# Calculated values: density of states near the Fermi level and density of crystals of space group Pm that contain silicon

Listed here are the density of states near the Fermi level and density of 19 crystals of space group Pm that contain silicon. Each value was computed with LDA in SIESTA 5.4.2.

| crystal | DOS within 0.2 eV of the Fermi level (states/eV per atom) | density (g/cm³) |
|---|---|---|
| Ti3VSi3Ge | 0.523 | 5.172 |
| Hf3TiAlSi3 | 0.407 | 8.865 |
| Pd4SiGe3 | 0.246 | 9.089 |
| Ti3TaSi3Ge | 0.458 | 6.840 |
| HfV3Si4 | 0.727 | 6.777 |
| ZrTi3Si4 | 0.300 | 4.813 |
| Co2NiPtSi4 | 0.261 | 8.252 |
| ZrTa3Si4 | 0.478 | 10.173 |
| Zr2HfWSi4 | 0.486 | 8.575 |
| PtRu3Si3Ge | 0.488 | 9.878 |
| Hf3IrSi4 | 0.374 | 11.244 |
| CoPdPt2Si4 | 0.260 | 10.118 |
| PtIr2RuSi4 | 0.248 | 11.934 |
| Pd2Pt2SiGe3 | 0.257 | 11.325 |
| IrRu3Si4 | 0.487 | 9.521 |
| Hf3VAlSi3 | 0.323 | 9.150 |
| Ni3PtSi4 | 0.269 | 8.133 |
| NiPd2RuSi4 | 0.225 | 7.573 |
| PtRu3SiGe3 | 0.468 | 10.715 |

The density is highest for PtIr2RuSi4 (11.934 g/cm³) and lowest for ZrTi3Si4 (4.813 g/cm³). Sorting these crystals by density of states near the Fermi level gives no clear order in density. The density of states near the Fermi level of Co2NiPtSi4 (0.261 states/eV per atom) is close to that of Pd2Pt2SiGe3 (0.257 states/eV per atom). The density, though, is 8.252 g/cm³ for Co2NiPtSi4 and 11.325 g/cm³ for Pd2Pt2SiGe3.